### Net spin moments per atom of crystals that contain nitrogen

For 15 crystals that contain nitrogen, the net spin moments per atom were calculated with PBE+U using VASP. The results are collected in the following table. The mean atomic mass in the table is not a calculated result but follows directly from the chemical formula.

```
crystal      structure  mean atomic mass (u)  net moment per atom (μB)
FeNO4             Cmcm                 22.31                       0.0
VNO5              P4/n                 20.71                       0.0
Fe3NO4F3            R3                 27.50                       0.0
NaMnNO4           Pnma                 22.28                       0.0
Ni2N2O7           C2/m                 23.40                       0.0
LiFeNO4     P2_12_12_1                 20.11                       0.0
BaVN2O8           C2/m                 28.69                       0.1
Ba5Ni4NO13          Pm                 49.71                       0.2
BaGdSi4N7       P6_3mc                 38.84                       0.5
BaFe2N2O8           P1                 31.16                       0.6
Eu2Si5N8        Pmn2_1                 37.09                       0.9
Eu3Si6N4O9          P3                 37.47                       1.0
Ca2EuInN3         Cmcm                 55.57                       1.0
Gd2Ge3N4O3     P-42_1m                 53.03                       1.2
EuReNO2         I4/mcm                 76.84                       1.4
```

As a rule, though not without exceptions, a higher mean atomic mass is accompanied by a larger net spin moment per atom. A counterexample is provided by Ba5Ni4NO13 and Eu2Si5N8. The former has the higher mean atomic mass, 49.71 u as opposed to 37.09 u, but the smaller net spin moment per atom, 0.2 μB as opposed to 0.9 μB. Averaged over the 4 crystals that contain europium, the net spin moment per atom is 1.1 μB. The average for the other crystals is 0.2 μB.